Films with (010) faces: surface energy and density of states near the Fermi level

VASP was used with LDA for all entries. The table holds surface energy and density of states near the Fermi level. It covers 11 films with (010) faces.

| crystal | crystal structure | film | surface energy (J/m²) | DOS within 0.2 eV of the Fermi level (states/eV per atom) |
|---|---|---|---|---|
| ZrTiSi2(010) | Pmc2_1 | 15.3 Å | 2.625 | 0.610 |
| MnNiP(010) | Pnma | 5.2 Å | 2.418 | 0.911 |
| TiSiGe(010) | Fdd2 | 4.3 Å | 1.873 | 0.753 |
| NiPdSiGe(010) | Pmn2_1 | 5.5 Å | 1.680 | 0.594 |
| WMo4(010) | Fmmm | 4.4 Å | 3.152 | 0.991 |
| NbMo5(010) | Cmmm | 6.7 Å | 3.309 | 0.967 |
| VRuO4(010) | Cmmm | 13.1 Å | 1.025 | 0.640 |
| TiAl2(010) | Cmmm | 6.0 Å | 1.816 | 0.426 |
| ScCoSi(010) | Pnma | 3.9 Å | 2.224 | 0.938 |
| Si4GeC(010) | Imm2 | 3.6 Å | 1.136 | 0.368 |
| PdPTe(010) | Cm | 7.3 Å | 0.834 | 0.319 |

The surface energy and the density of states near the Fermi level tend to rise together. A higher surface energy usually comes with a higher density of states near the Fermi level. Some crystals may not follow. An exception is TiAl2(010) compared with VRuO4(010). Its surface energy is higher: 1.816 J/m² versus 1.025 J/m². Its density of states near the Fermi level is lower: 0.426 states/eV per atom versus 0.640 states/eV per atom. Among these crystals, WMo4(010) has the highest density of states near the Fermi level. PdPTe(010) has the lowest one.